Table 1 lists the density of states near the Fermi level and outward shift of the neighbours of 15 point defects in crystals that contain hafnium, calculated at the PBEsol level with VASP.

| crystal | crystal structure | defect | DOS within 0.4 eV of the Fermi level (states/eV per atom) | mean outward shift of neighbours (Å) |
|---|---|---|---|---|
| ZrHf5N6 | P2/m | Hf vacancy (site 1 of 3), cell of 23 atoms | 0.25 | 0.09 |
| HfAl8Co4 | I4/mmm | Co-on-Al antisite (next to 6 Al and 4 Co), cell of 26 atoms | 0.72 | -0.07 |
| HfTiN | Cmmm | Ti-on-Hf antisite, cell of 24 atoms | 0.49 | -0.05 |
| Hf2NbVO8 | Cmm2 | O vacancy (site 4 of 4), cell of 23 atoms | 0.36 | 0.12 |
| ZrHfTiN3 | P3m1 | Ti-on-Zr antisite, +1.5% biaxial strain in the (0001) plane, cell of 24 atoms | 0.36 | -0.05 |
| HfV2 | cubic Laves | V-on-Hf antisite, cell of 24 atoms | 1.88 | -0.06 |
| Zr2HfN3 | I4/mmm | N vacancy (next to 1 Hf and 5 Zr), cell of 29 atoms | 0.33 | 0.05 |
| HfTi3N4 | R-3m | Ti vacancy (site 1 of 2), cell of 31 atoms | 0.34 | 0.07 |
| HfNi4As2 | P4_2/mnm | Ni-on-Hf antisite, cell of 28 atoms | 0.70 | -0.02 |
| HfTiVN3 | P3m1 | V vacancy, cell of 23 atoms | 0.42 | 0.05 |
| Ba2HfNbO6 | P4/mmm | Ba vacancy, cell of 29 atoms | 0.09 | 0.07 |
| HfWC | P3m1 | C vacancy, cell of 26 atoms | 0.51 | 0.03 |
| Hf2TiSi6 | C222 | Si-on-Ti antisite, cell of 36 atoms | 0.36 | 0.13 |
| ZrHfCN | R3m | N-on-C antisite, cell of 28 atoms | 0.24 | 0.01 |
| HfMo2 | cubic Laves | Mo vacancy, cell of 23 atoms | 0.78 | -0.13 |

Across the table, outward shift of the neighbours and density of states near the Fermi level broadly move in opposite directions. One departure from this trend involves the O vacancy in Hf2NbVO8 and the N-on-C antisite in ZrHfCN: although the outward shift of the neighbours of the O vacancy in Hf2NbVO8 is larger (0.12 Å versus 0.01 Å), its density of states near the Fermi level, 0.36 states/eV per atom, is higher than that of the N-on-C antisite in ZrHfCN, 0.24 states/eV per atom.